For 7 crystals of space group P4_2/nmc, the minimum direct gap and mean nearest-neighbour distance given below were obtained from PBE calculations carried out in the unnamed plane-wave code.

| crystal | minimum direct gap (eV) | mean nearest-neighbour distance (Å) |
|---|---|---|
| HfSe2 | 0.23 | 2.675 |
| HfS2 | 0.77 | 2.533 |
| Zn3P2 | 0.32 | 2.365 |
| ZrO2 | 4.13 | 2.077 |
| HfO2 | 4.73 | 2.070 |
| SnO2 | 0.83 | 2.045 |
| TiO2 | 2.58 | 1.890 |

No crystal in the table exceeds the minimum direct gap of HfO2 (4.73 eV), and none falls below that of HfSe2 (0.23 eV). A larger mean nearest-neighbour distance is, for most entries, accompanied by a smaller minimum direct gap. The trend does not hold for ZrO2 and SnO2. Although the mean nearest-neighbour distance of ZrO2, 2.077 Å, is larger than that of SnO2, 2.045 Å, the minimum direct gap of ZrO2 (4.13 eV) is larger than that of SnO2 (0.83 eV). HfO2 and SnO2 have nearly the same mean nearest-neighbour distance (2.070 Å and 2.045 Å) but clearly different minimum direct gaps (4.73 eV and 0.83 eV). The minimum direct gap decreases steadily along the series HfO2 4.73 eV, HfS2 0.77 eV, HfSe2 0.23 eV, which descends one group of the periodic table.